Calculated maximum gap near the Fermi level and maximum atomic spin moment for point defects in crystals that contain sulfur

Calculations with HSE06 in VASP 6.6.1 were carried out for 11 point defects in crystals that contain sulfur. The table lists the resulting maximum gap near the Fermi level and maximum atomic spin moment. The crystal structures had been relaxed with PBEsol beforehand.

| crystal | crystal structure | defect | max. gap near the Fermi level (eV) | max. spin moment of an atom (μB) |
|---|---|---|---|---|
| SrCu2S2 | I4/mmm | H interstitial, cell of 46 atoms | 0.82 | 0.133 |
| Sb2S3 | – | Sn-doped, sheet, cell of 30 atoms | 0.85 | 0.259 |
| TiS2 | – | S vacancy, sheet, cell of 47 atoms | 0.55 | 0.155 |
| WS2 | – | 14.3% V, sheet | 1.16 | 0.744 |
| Bi2S3 | – | 8.33% P, sheet | 1.06 | 0.198 |
| CrCuSnS4 | Imma | Hf-doped, cell of 28 atoms | 0.99 | 2.984 |
| Sb4Se5S | – | Se vacancy (site 1 of 3), sheet, cell of 19 atoms | 0.31 | 0.000 |
| MoSeS | – | 25% As, sheet | 1.53 | 0.264 |
| MnS | R-3m | H interstitial, cell of 29 atoms | 2.02 | 4.388 |
| K2MnS2 | Ibam | 25% Ba | 1.70 | 4.059 |
| Li3BS3 | Pnma | Ge-doped, cell of 28 atoms | 1.58 | 0.278 |

The upper end of the maximum gap near the Fermi level range was 2.02 eV, for the H interstitial in MnS. The lower end was 0.31 eV, for the Se vacancy in Sb4Se5S. A larger maximum gap near the Fermi level mostly went together with a larger maximum atomic spin moment. Against the tendency, MoSeS with 25% As shows a larger maximum gap near the Fermi level than Hf-doped CrCuSnS4 (1.53 eV vs. 0.99 eV), while its maximum atomic spin moment is smaller (0.264 μB vs. 2.984 μB).